Crystals that contain oxygen: calculated minimum direct gap and effective hole mass

The table gives the minimum direct gap and effective hole mass calculated for 17 crystals that contain oxygen. The calculations were performed with VASP 6.6.1 at the r2SCAN level. Unlike the other columns, the mean atomic mass is determined by the composition alone and was not calculated.

| crystal | mean atomic mass (u) | minimum direct gap (eV) | hole mass (mₑ) |
|---|---|---|---|
| Sc2O3 (P-3m1) | 27.58 | 4.42 | 0.8 |
| Zr2Al2O7 (C2/m) | 31.67 | 4.11 | 1.7 |
| Li2TaNbO6 (P4/m) | 38.37 | 2.85 | 1.7 |
| SrCaZr2O6 (I-42m) | 40.61 | 4.32 | 1.1 |
| ZrO2 (rutile) | 41.07 | 4.10 | 1.9 |
| MgSc2PbO6 (Imm2) | 41.74 | 0.94 | 1.2 |
| Ca3ZrHfO7 (I4mm) | 41.83 | 4.11 | 1.4 |
| YAl2BiO6 (P-3m1) | 44.78 | 2.87 | 1.5 |
| GaInO3 (R3m) | 46.51 | 1.29 | 2.3 |
| ZrHfGeO6 (P3m1) | 48.70 | 2.77 | 1.0 |
| Rb3LiO2 (Pn-3m) | 49.22 | 1.48 | 3.2 |
| LaYO3 (C2/m) | 55.16 | 4.62 | 2.0 |
| LaYTa2O8 (C2) | 59.81 | 4.71 | 2.0 |
| Ba2BiAsO6 (Fm-3m) | 65.46 | 3.04 | 0.7 |
| Ag2BiO3 (Pnn2) | 78.79 | 0.96 | 1.2 |
| HfSnPb2O6 (I4mm) | 80.76 | 3.16 | 0.7 |
| LuBi2ClO4 (P4/mmm) | 86.55 | 2.04 | 0.9 |

For ZrHfGeO6 and Rb3LiO2, the mean atomic mass is practically identical, at 48.70 u and 49.22 u, whereas the effective hole mass differs markedly, at 1.0 mₑ and 3.2 mₑ. No clear relation between the mean atomic mass and the effective hole mass is apparent in this table.